## Crystals with the wurtzite structure compared by effective hole mass, band gap and effective electron mass

Here we compare 7 crystals with the wurtzite structure. We calculate their effective hole mass, band gap and effective electron mass with PBEsol, using FLEUR. The calculations start from crystal structures that PBE has already relaxed. Unlike the other columns, the mean atomic mass is not a calculated result but follows from the formula.

```
crystal  hole mass (mₑ)  band gap (eV)  electron mass (mₑ)  mean atomic mass (u)
CdSe               0.16          0.416                0.05                    96
CdTe               0.14          0.509                0.05                   120
ZnSe               0.24          1.065                0.09                    72
GaP                0.23          1.200                0.17                    50
AlP                0.43          1.846                0.32                    29
BP                 0.36          0.912                0.34                    21
BN                 0.69          4.989                0.41                    12
```

The band gap ranges from 0.416 eV for CdSe to 4.989 eV for BN. On the whole, the crystals with the larger band gap also have the larger effective hole mass.

The tendency fails for GaP against BP: the band gap of GaP is larger (1.200 eV versus 0.912 eV), and still its effective hole mass is smaller (0.23 mₑ versus 0.36 mₑ). Down the group, the band gap does not move monotonically: BP 0.912 eV, AlP 1.846 eV, GaP 1.200 eV. Band gaps calculated with PBEsol are usually smaller than measured ones.